# Computed minimum direct gap, ionisation energy and electron affinity for films that contain aluminium

Here are 17 films that contain aluminium. We calculated their minimum direct gap, ionisation energy and electron affinity with PBE0@PBE, using GPAW. We didn't relax the structures in this step. They'd been relaxed with r2SCAN before.

```json
[
  {"crystal": "Al3As2P(010)", "crystal structure": "Imm2", "film": "6.0 Å", "minimum direct gap (eV)": 1.875, "ionisation energy (eV)": 6.361, "electron affinity (eV)": 4.524},
  {"crystal": "Al3SbAs2(110)", "crystal structure": "–", "film": "12 Å, Sb at the surface", "minimum direct gap (eV)": 2.204, "ionisation energy (eV)": 5.451, "electron affinity (eV)": 3.745},
  {"crystal": "Ga3AlAs4(11-20)", "crystal structure": "P3m1", "film": "6.0 Å", "minimum direct gap (eV)": 2.247, "ionisation energy (eV)": 6.128, "electron affinity (eV)": 3.909},
  {"crystal": "Al2InBP4(11-20)", "crystal structure": "P3m1", "film": "9.4 Å", "minimum direct gap (eV)": 2.388, "ionisation energy (eV)": 5.750, "electron affinity (eV)": 3.383},
  {"crystal": "Al4GaSb5(010)", "crystal structure": "Imm2", "film": "10.9 Å", "minimum direct gap (eV)": 2.423, "ionisation energy (eV)": 5.428, "electron affinity (eV)": 3.605},
  {"crystal": "InAlSb2(11-20)", "crystal structure": "P3m1", "film": "8.9 Å", "minimum direct gap (eV)": 2.497, "ionisation energy (eV)": 5.522, "electron affinity (eV)": 3.336},
  {"crystal": "AlGaInAs3(010)", "crystal structure": "Imm2", "film": "8.2 Å", "minimum direct gap (eV)": 2.516, "ionisation energy (eV)": 5.745, "electron affinity (eV)": 3.389},
  {"crystal": "Al4SbAs2P(11-20)", "crystal structure": "P3m1", "film": "10.2 Å", "minimum direct gap (eV)": 2.522, "ionisation energy (eV)": 5.663, "electron affinity (eV)": 3.328},
  {"crystal": "AlIn2AsP2(010)", "crystal structure": "Cm", "film": "10.3 Å", "minimum direct gap (eV)": 2.680, "ionisation energy (eV)": 5.992, "electron affinity (eV)": 3.639},
  {"crystal": "AlAs(110)", "crystal structure": "–", "film": "12 Å, As at the surface", "minimum direct gap (eV)": 2.926, "ionisation energy (eV)": 6.104, "electron affinity (eV)": 3.772},
  {"crystal": "Al2SbP(11-20)", "crystal structure": "R3m", "film": "4.1 Å", "minimum direct gap (eV)": 3.302, "ionisation energy (eV)": 6.305, "electron affinity (eV)": 3.062},
  {"crystal": "AlGaInN3(001)", "crystal structure": "P2_1", "film": "9.8 Å", "minimum direct gap (eV)": 3.485, "ionisation energy (eV)": 7.304, "electron affinity (eV)": 3.824},
  {"crystal": "AlGaIn2P4(010)", "crystal structure": "Cm", "film": "4.0 Å", "minimum direct gap (eV)": 3.569, "ionisation energy (eV)": 6.397, "electron affinity (eV)": 3.046},
  {"crystal": "Al4As3P(010)", "crystal structure": "Cm", "film": "4.0 Å", "minimum direct gap (eV)": 3.665, "ionisation energy (eV)": 6.585, "electron affinity (eV)": 3.066},
  {"crystal": "Al2InP3(11-20)", "crystal structure": "P3m1", "film": "4.0 Å", "minimum direct gap (eV)": 3.740, "ionisation energy (eV)": 6.688, "electron affinity (eV)": 3.047},
  {"crystal": "Li5AlO4(010)", "crystal structure": "Pmmn", "film": "12.8 Å", "minimum direct gap (eV)": 5.410, "ionisation energy (eV)": 6.506, "electron affinity (eV)": 1.120},
  {"crystal": "Cs3AlF6(110)", "crystal structure": "Fm-3m", "film": "9.8 Å", "minimum direct gap (eV)": 7.589, "ionisation energy (eV)": 8.762, "electron affinity (eV)": 1.181}
]
```

- For the minimum direct gap, the two ends are Cs3AlF6(110) at 7.589 eV and Al3As2P(010) at 1.875 eV.
- Now compare the electron affinity with the minimum direct gap. A larger electron affinity mostly comes with a smaller minimum direct gap.
- But look at AlGaInN3(001) and Al2InBP4(11-20). AlGaInN3(001) has the larger electron affinity, 3.824 eV against 3.383 eV. Yet its minimum direct gap is larger: 3.485 eV against 2.388 eV.
- There are 8 crystals here that contain arsenic. On average their minimum direct gap is 2.579 eV, against 3.823 eV for the remaining ones.